Here we compare 17 lithium vacancies in terms of their maximum shift of a host atom and outward shift of the neighbours. The values were computed with PBE, using the unnamed plane-wave code.

| crystal | crystal structure | defect | max. shift of a host atom (Å) | mean outward shift of neighbours (Å) |
|---|---|---|---|---|
| NaLiAg2O2 | C2/c | Li vacancy, cell of 23 atoms | 0.40 | 0.304 |
| Li2CuWMoO8 | P1 | Li vacancy (site 1 of 2), cell of 25 atoms | 0.19 | 0.108 |
| Li6WSiS8 | P-42m | Li vacancy (site 2 of 3), cell of 31 atoms | 0.07 | -0.030 |
| LiCoF4 | P2_1/c | Li vacancy, cell of 35 atoms | 0.21 | 0.136 |
| Li2ZrTeO6 | R3 | Li vacancy (site 1 of 2), cell of 39 atoms | 0.14 | 0.130 |
| Li7Pb2 | Cmmm | Li vacancy (site 1 of 6), cell of 35 atoms | 0.34 | -0.203 |
| LiF | rock salt | Li vacancy, cell of 53 atoms | 0.11 | 0.106 |
| LiCo2O4 | P2/m | Li vacancy, cell of 27 atoms | 0.25 | 0.042 |
| LiC | Immm | Li vacancy, −1% biaxial strain in the (001) plane, cell of 63 atoms | 0.26 | 0.104 |
| LiAg | P3m1 | Li vacancy (site 1 of 2), cell of 35 atoms | 0.06 | -0.025 |
| LiAuS | Fddd | Li vacancy, cell of 23 atoms | 0.21 | 0.101 |
| Li2Ga4PtRh | R-3m | Li vacancy, cell of 31 atoms | 0.16 | -0.117 |
| LiHO | – | Li vacancy, sheet, cell of 23 atoms | 0.18 | 0.175 |
| LiTiO2 | I4_1/amd | Li vacancy, cell of 31 atoms | 0.07 | 0.050 |
| BaLi2GeS4 | I-42m | Li vacancy, cell of 31 atoms | 0.10 | 0.086 |
| Li2In2Ag | R3m | Li vacancy (8-fold site), cell of 34 atoms | 0.36 | -0.250 |
| Li2Mn3CdO8 | R-3m | Li vacancy, cell of 27 atoms | 1.44 | 0.024 |

In this table, the outward shift of the neighbours and the maximum shift of a host atom show no clear relation to each other. Of the crystals in the table, the Li vacancy in Li2Mn3CdO8 has the largest maximum shift of a host atom, at 1.44 Å, and the Li vacancy in LiAg the smallest, at 0.06 Å.